**Point defects in crystals that contain cobalt and their distance to the site's neighbours and change in volume per atom**

This table covers 11 point defects in crystals that contain cobalt. For each, it gives the distance to the site's neighbours and change in volume per atom. We calculated them with MACE-MPA-0 in MACE.

```
crystal     crystal structure                      defect  mean distance to neighbours (Å)  change in volume (%)
Co3NiSi8                 C2/m  As-doped, cell of 36 atoms                             2.36                  0.72
MnCo2Ge               Heusler  Cu-doped, cell of 32 atoms                             2.49                 −0.29
Co3Ir                P6_3/mmc  Cu-doped, cell of 24 atoms                             2.55                 −0.79
Ti2MnCo               Heusler   W-doped, cell of 32 atoms                             2.56                  0.12
FeCo3Ni3Pt               Pmm2                    16.7% Ir                             2.59                  2.28
Co2Pd               CdI2 type                      25% Zn                             2.66                  3.76
TaCo2Ag                P4/mmm                     12.5% V                             2.66                 −0.45
TiCoSi                  P-62m                    16.7% Ru                             2.67                  2.10
Al3CoCuIr                P4mm  Cd-doped, cell of 24 atoms                             2.71                  2.36
CoNi3PdPt3              P-4m2                    16.7% Cu                             2.71                 −1.74
Ti4Al7Co                 Pmmm                    14.3% Zn                             2.80                 −0.55
```

The change in volume per atom and the distance to the site's neighbours appear unrelated in this table. The smallest distance to the site's neighbours belongs to As-doped Co3NiSi8 (2.36 Å). The largest belongs to Ti4Al7Co with 14.3% Zn (2.80 Å).